Below are 10 point defects in crystals that contain sulfur with their distance to the site's neighbours and maximum atomic spin moment. The values come from calculations with PBEsol, run in the unnamed code.

| crystal | crystal structure | defect | mean distance to neighbours (Å) | max. spin moment of an atom (μB) |
|---|---|---|---|---|
| MgBe4Se4S | Imm2 | P-doped, cell of 50 atoms | 2.32 | 0.2 |
| ZnGa2S4 | I-4 | N-doped, cell of 35 atoms | 1.93 | 0.5 |
| CdCu2SiS4 | Pmn2_1 | Sb-doped, cell of 32 atoms | 2.51 | 0.1 |
| VS2 | – | Hf-doped, sheet, cell of 36 atoms | 2.46 | 0.4 |
| Li3BiS3 | R3c | 25% Pb | 2.63 | 0.1 |
| Cu2SiS3 | Cc | 12.5% V | 2.23 | 1.0 |
| GeSn2Se5S | – | 7.14% In, sheet | 2.70 | 0.1 |
| MgIn4HgS8 | F-43m | Au-doped, cell of 56 atoms | 2.45 | 0.2 |
| ZnS | R3m | 5% Sb | 2.67 | 0.3 |
| FePS | P2_1/c | 12.5% Si | 2.29 | 0.2 |

Where the maximum atomic spin moment is larger, the distance to the site's neighbours is mostly smaller. Hf-doped VS2 and FePS with 12.5% Si go against this. The maximum atomic spin moment of Hf-doped VS2 is larger, 0.4 μB against 0.2 μB. Yet its distance to the site's neighbours is larger, 2.46 Å against 2.29 Å. ZnS with 5% Sb against P-doped MgBe4Se4S is a further exception. For ZnS with 5% Sb the maximum atomic spin moment is 0.3 μB, for P-doped MgBe4Se4S it is 0.2 μB, so ZnS with 5% Sb has the larger maximum atomic spin moment. The distance to the site's neighbours of ZnS with 5% Sb is 2.67 Å, which is larger than 2.32 Å.